# Table of maximum atomic spin moment, product of resistivity and mean free path and c-axis Drude plasma energy for crystals of space group P-6m2

Here we list 6 crystals of space group P-6m2 together with their maximum atomic spin moment, product of resistivity and mean free path and c-axis Drude plasma energy. The values are results of PBE calculations that we run in VASP.

| crystal | max. spin moment of an atom (μB) | resistivity × mean free path (×10⁻¹⁶ Ω m²) | c-axis Drude plasma energy (eV) |
|---|---|---|---|
| TaVC2 | 0.54 | 8.677 | 6.6 |
| NbVC2 | 0.51 | 8.412 | 6.4 |
| Ni3Pd | 0.73 | 5.257 | 5.7 |
| Co3Rh | 1.78 | 6.701 | 5.3 |
| Co3Cu | 1.60 | 7.525 | 5.2 |
| Ti2TaN3 | 0.43 | 13.931 | 2.5 |

The table shows a tendency for maximum atomic spin moment to fall where product of resistivity and mean free path rises. Compare TaVC2 with NbVC2: TaVC2 has the larger product of resistivity and mean free path, 8.677 ×10⁻¹⁶ Ω m² against 8.412 ×10⁻¹⁶ Ω m², while its maximum atomic spin moment of 0.54 μB is larger than the 0.51 μB of NbVC2. The maximum atomic spin moment ranges from 0.43 μB for Ti2TaN3 to 1.78 μB for Co3Rh.